Calculated elastic constant C13, elastic constant C11, maximum zone-centre phonon frequency without LO shift and transverse speed of sound for crystals of three elements

The 9 crystals of three elements in the table come with their elastic constant C13, elastic constant C11, maximum zone-centre phonon frequency without LO shift and transverse speed of sound. These are PET-OMat-S results from UPET 0.3.1.

```
crystal   structure  C13 (GPa)  C11 (GPa)  max. phonon at Γ, no LO shift (cm⁻¹)  transverse speed of sound (km/s)
Tl2GeTe       I-42d       22.4         38                                   191                             1.422
Y2BiSb         R-3m       40.8         89                                   165                             2.039
SrAg2S2       P-3m1       37.4         92                                   243                             2.032
Sr3SeS2       P-3m1       28.8         82                                   247                             2.784
In2CoNi2       P3m1       69.5        138                                   252                             1.745
Ti2MnFe      P4/mmm      100.5        316                                   335                             3.363
TiMoSi2        R-3m      114.2        182                                   384                             2.580
In4NiPd      P4/mmm       56.2        108                                   171                             1.802
TiWN           P3m1      168.9        408                                   563                             3.167
```

In this table, elastic constant C11 and maximum zone-centre phonon frequency without LO shift tend to rise together. An example against the trend: In4NiPd has an elastic constant C11 of 108 GPa, Sr3SeS2 one of 82 GPa. The maximum zone-centre phonon frequency without LO shift of In4NiPd is 171 cm⁻¹, which is lower than 247 cm⁻¹ for Sr3SeS2. 3 crystals in the table contain titanium. Their mean maximum zone-centre phonon frequency without LO shift is 427 cm⁻¹, compared with 212 cm⁻¹ for the remaining ones. TiWN has the highest maximum zone-centre phonon frequency without LO shift here (563 cm⁻¹). Y2BiSb has the lowest (165 cm⁻¹).